Results for crystals that contain selenium: mean nearest-neighbour distance and formation energy

Scope: 9 crystals that contain selenium. Quantities: mean nearest-neighbour distance and formation energy. Method: r2SCAN, run in GPAW.

| crystal | mean nearest-neighbour distance (Å) | formation energy (eV/atom) |
|---|---|---|
| YSe (rock salt) | 2.877 | −2.031 |
| Be2SeS (P-4m2) | 2.157 | −1.074 |
| Na2Se2S (Cmc2_1) | 2.530 | −0.768 |
| Pb2SeS (P4/mmm) | 3.036 | −0.668 |
| Mn2TeSe (P4/mmm) | 2.814 | −0.642 |
| Na2Cu2TeSe (P4mm) | 2.740 | −0.641 |
| ZnAg2GeSe2S2 (Fmm2) | 2.370 | −0.413 |
| PdPtSe4 (Pca2_1) | 2.522 | −0.232 |
| In2TeSe (P4/mmm) | 3.190 | −0.157 |

Of all entries, In2TeSe has the largest mean nearest-neighbour distance (3.190 Å). The smallest belongs to Be2SeS (2.157 Å). No clear relation between the mean nearest-neighbour distance and the formation energy is apparent in these data.